The table lists density and mean nearest-neighbour distance for 16 crystals of space group C222, calculated at the GFN1-xTB level with tblite. The mean atomic mass is not a calculated result but follows from the formula.

| crystal | density (g/cm³) | mean nearest-neighbour distance (Å) | mean atomic mass (u) |
|---|---|---|---|
| ZrHfTi2Se8 | 5.74 | 2.56 | 83 |
| Zr3HfSe8 | 5.70 | 2.62 | 90 |
| ZrTi3Se8 | 5.25 | 2.48 | 72 |
| In6SbAsP4 | 5.00 | 2.61 | 84 |
| Ti8CN3 | 4.89 | 2.08 | 36 |
| Si4Ge6SnPb | 4.81 | 2.50 | 73 |
| AlGaIn4As2P4 | 4.60 | 2.49 | 69 |
| NbSi4Ge6Sn | 4.52 | 2.45 | 63 |
| Si2Ge3Sn | 4.45 | 2.48 | 65 |
| Zr2HfNbS8 | 4.41 | 2.48 | 59 |
| Ga3AsP2 | 4.18 | 2.45 | 58 |
| Zr2HfTiS8 | 3.97 | 2.46 | 55 |
| Si8GeSnC10 | 3.86 | 1.94 | 27 |
| AlGaInP3 | 3.64 | 2.43 | 51 |
| Al3As2P | 3.37 | 2.39 | 44 |
| Al3AsP2 | 2.81 | 2.39 | 36 |

As a rule, though not strictly, mean atomic masses and densities rise together in this table. The tendency does not hold for Zr2HfNbS8 and Ti8CN3. With a higher mean atomic mass (59 u against 36 u), Zr2HfNbS8 still has a lower density (4.41 g/cm³ against 4.89 g/cm³). Zr2HfNbS8 is less dense than Ti8CN3 although its atoms are heavier. They take up more room, with a volume per atom of 22.282 Å³ against 12.358 Å³, and since density is mean atomic mass divided by volume per atom, this accounts for the difference. ZrHfTi2Se8 has the highest density in the table (5.74 g/cm³), and Al3AsP2 has the lowest density (2.81 g/cm³).

Calculations of this kind do not show whether all of these crystals can be made. Some of them exist only on paper.